Band gap and ionisation energy of films that contain chlorine

Calculations with PBEsol in VASP 6.6.1 supplied the band gap and ionisation energy shown for the 11 films that contain chlorine in this table.

| crystal | crystal structure | film | band gap (eV) | ionisation energy (eV) |
|---|---|---|---|---|
| K2MgCl4(100) | I4/mmm | 12.3 Å | 4.41 | 6.213 |
| Na3Li2Cl5(001) | – | 14 Å, Li at the surface | 4.86 | 7.175 |
| Li2Ag2BrCl3(11-20) | R3m | 7.6 Å | 2.54 | 6.086 |
| Na2MgCl4(100) | Pbam | 13.7 Å | 3.98 | 6.745 |
| LaCN2Cl(010) | P2_1/m | 8.0 Å | 3.26 | 5.596 |
| BaCl2(001) | – | 9 Å, Cl at the surface | 5.29 | 6.861 |
| Ga2AsCl(100) | Pmn2_1 | 4.0 Å | 1.16 | 5.259 |
| CdBiS2Cl(001) | Pnma | 6.3 Å | 1.05 | 5.422 |
| CsTlCl2(001) | – | 14 Å, Tl at the surface | 3.42 | 6.167 |
| LiAgCl2(110) | P4/mmm | 10.7 Å | 1.35 | 5.092 |
| K4NaCl5(010) | Immm | 6.2 Å | 4.92 | 6.217 |

No crystal here exceeds BaCl2(001) in band gap, and none falls below CdBiS2Cl(001), whose value of 1.05 eV compares with 5.29 eV for BaCl2(001). There is a broad tendency for the band gap to follow the ionisation energy, so that a higher ionisation energy mostly comes with a larger band gap. Among the crystals that break the pattern are CdBiS2Cl(001) and LiAgCl2(110), where a higher ionisation energy for CdBiS2Cl(001) (5.422 eV against 5.092 eV) goes with a smaller band gap (1.05 eV against 1.35 eV).